# The calculated electron affinity, ionisation energy and minimum direct gap of a set of sheets that contain oxygen

The table below lists the electron affinity, ionisation energy and minimum direct gap of 7 sheets that contain oxygen, all calculated with PBE0@PBE in GPAW. Each structure had first been relaxed with r2SCAN+D3(BJ), a separate method from that used for the calculations themselves.

| crystal | form | electron affinity (eV) | ionisation energy (eV) | minimum direct gap (eV) |
|---|---|---|---|---|
| PbO | 3 layers | 2.01 | 5.93 | 4.21 |
| CaH2O2 | 3 layers | 0.54 | 6.60 | 6.07 |
| BiClO | single layer | 4.04 | 8.50 | 5.44 |
| Ge2CO2 | 2 layers | 5.01 | 8.74 | 3.73 |
| AlHO2 | 2 layers | 0.61 | 7.30 | 6.69 |
| AgNO2 | single layer | 4.42 | 7.71 | 4.02 |
| MgH2O2 | 2 layers | 0.53 | 6.22 | 5.69 |

A larger minimum direct gap tends to go with a smaller electron affinity in this table. The trend is not without exceptions. The minimum direct gap of AlHO2 is larger than that of MgH2O2, 6.69 eV compared with 5.69 eV, but the electron affinity of AlHO2 is larger: 0.61 eV against 0.53 eV. If the table is split in two, the 3 crystals that contain hydrogen average 0.56 eV in electron affinity, while the remaining ones average 3.87 eV.